The following table collects the calculated elastic constant C12 and volume per atom of 7 crystals with the fluorite structure. The calculations were carried out in VASP at the r2SCAN+rVV10 level.

| crystal | C12 (GPa) | volume per atom (Å³) |
|---|---|---|
| PbF2 | 63.97 | 17.1 |
| ZrO2 | 111.09 | 10.9 |
| ZrS2 | 49.58 | 20.2 |
| NiSi2 | 144.13 | 12.9 |
| HfO2 | 116.16 | 10.6 |
| ZrSe2 | 49.27 | 23.6 |
| HgF2 | 85.52 | 14.2 |

A higher elastic constant C12 goes, as a rule, with a smaller volume per atom. The tendency does not hold for NiSi2 and ZrO2. With an elastic constant C12 of 144.13 GPa, NiSi2 exceeds ZrO2 (111.09 GPa), but the volume per atom of NiSi2, 12.9 Å³, is larger than that of ZrO2, 10.9 Å³. Along ZrO2 10.9 Å³, ZrS2 20.2 Å³, ZrSe2 23.6 Å³, where only one element changes by descending one group of the periodic table, the volume per atom increases at every step.